### Formation energy and volume per atom of selected crystals that contain arsenic

The table lists the formation energy and volume per atom of 16 crystals that contain arsenic, calculated at the SevenNet-0 level with SevenNet. The mean atomic mass requires no calculation and is obtained from the chemical formula.

| crystal | formation energy (eV/atom) | mean atomic mass (u) | volume per atom (Å³) |
|---|---|---|---|
| Mg3As2O8 (P2_1/c) | -2.060 | 26.98 | 13.9 |
| Ag6AsNO8 (P23) | -0.318 | 54.01 | 14.4 |
| KAg2AsO4 (I-42m) | -1.049 | 49.22 | 16.3 |
| Ca2MgAsN (P4/mmm) | -1.007 | 38.68 | 19.6 |
| ZrAs (R3m) | -1.101 | 83.07 | 20.7 |
| Ga7As2P5 (R3m) | -0.401 | 56.63 | 21.6 |
| CuAgSi4As6 (Cm) | -0.044 | 61.11 | 22.0 |
| Ge3As4 (I-43d) | 0.066 | 73.94 | 22.9 |
| Ga5SbAs4 (R3m) | -0.291 | 77.01 | 24.9 |
| NaAs (P2_12_12_1) | -0.388 | 48.96 | 25.2 |
| Ga3SbAs2 (I-4m2) | -0.263 | 80.13 | 25.7 |
| Cd2SiGeAs4 (I-4) | -0.120 | 78.15 | 25.7 |
| Al3In2As5 (R3m) | -0.369 | 68.52 | 25.9 |
| In3TlAs4 (P3m1) | -0.150 | 106.07 | 30.4 |
| Hg2AsI (P3m1) | -0.020 | 150.75 | 30.6 |
| AlInBiAs (Pm) | -0.125 | 106.43 | 31.0 |

Of all entries, AlInBiAs shows the largest volume per atom, 31.0 Å³, whereas the volume per atom of Mg3As2O8, 13.9 Å³, is the smallest. The volume per atom generally follows the mean atomic mass, being larger in crystals whose mean atomic mass is higher.

A counterexample is given by ZrAs and NaAs. With a mean atomic mass of 83.07 u, ZrAs exceeds NaAs (48.96 u) in this respect, but its volume per atom, 20.7 Å³, is smaller than the 25.2 Å³ found for NaAs. With mean atomic mass values of 49.22 u and 48.96 u, KAg2AsO4 and NaAs are nearly matched, yet their volume per atom is 16.3 Å³ and 25.2 Å³, respectively. For the 3 entries that contain oxygen, the mean volume per atom amounts to 14.9 Å³, as against 25.1 Å³ for the rest.